### Computed effective electron mass and effective hole mass of selected crystals that contain antimony

For 9 crystals that contain antimony, the table lists effective electron mass and effective hole mass as calculated at the LDA level in CP2K. I took the structures from an earlier relaxation at the PBE level. Unlike the other columns, the mean atomic mass is fixed by the formula.

| crystal | structure | electron mass (mₑ) | hole mass (mₑ) | mean atomic mass (u) |
|---|---|---|---|---|
| Cd4B3SbO10 | Cm | 0.864 | 2.4 | 42.43 |
| Cs4Sb3As2P | Cm | 0.638 | 0.5 | 107.77 |
| Al4GaSb5 | Cm | 0.056 | 0.1 | 78.65 |
| Al5SbAs3P | R3m | 0.133 | 0.3 | 51.24 |
| K3SbS4 | Cmc2_1 | 0.461 | 1.6 | 45.91 |
| Cs4Sb3AsP2 | Cm | 0.611 | 0.5 | 103.38 |
| B3SbP2 | Cc | 0.288 | 0.3 | 36.02 |
| BiSbTe2S | C2/m | 0.146 | 0.4 | 123.60 |
| Cs4Sb3P3 | Cm | 0.646 | 0.5 | 98.98 |

Cd4B3SbO10 has the largest effective hole mass in the table, at 2.4 mₑ, and Al4GaSb5 the smallest, at 0.1 mₑ. Crystals with a larger effective hole mass mostly have a larger effective electron mass as well. K3SbS4 and Cs4Sb3As2P go against this: K3SbS4 has the larger effective hole mass of the two (1.6 mₑ against 0.5 mₑ), yet its effective electron mass is smaller (0.461 mₑ against 0.638 mₑ). I find a mean effective hole mass of 0.4 mₑ for the 5 crystals that contain phosphorus and of 1.1 mₑ for the remainder. I cannot tell from these calculations whether every crystal listed can be made, and some are known only on paper.